# Table of maximum atomic spin moment and gap between filled and empty levels for point defects in crystals that contain chlorine

The table lists maximum atomic spin moment and gap between filled and empty levels for 8 point defects in crystals that contain chlorine. All values were calculated at the PBEsol level with VASP. Structure relaxation was done separately, with PBE.

```
crystal,crystal structure,defect,max. spin moment of an atom (μB),gap between filled and empty levels (eV)
Rb2CaSnCl6,R3,"Cl vacancy (site 1 of 2), cell of 29 atoms",0.3,0.740
NaAgCl2,P2/m,"Ag vacancy (site 2 of 2), cell of 23 atoms",0.2,0.000
LiCl,rock salt,"Cl vacancy, cell of 53 atoms",0.0,0.836
Rb2TeCl6,Fm-3m,"Cl interstitial, cell of 37 atoms",0.4,0.751
LaCl3,P6_3/m,"Se-doped, cell of 24 atoms",0.5,0.488
Cs2SnCl6,Fm-3m,"Cl vacancy, cell of 35 atoms",0.3,0.224
K2PtCl4,P4/mmm,"Se-doped, cell of 28 atoms",0.3,0.190
AlCl3,–,"12.5% Ge, sheet",0.3,0.228
```

Sorting by gap between filled and empty levels does not bring any clear order into the maximum atomic spin moment. Se-doped LaCl3 has the largest maximum atomic spin moment here (0.5 μB). The Cl vacancy in LiCl has the smallest (0.0 μB).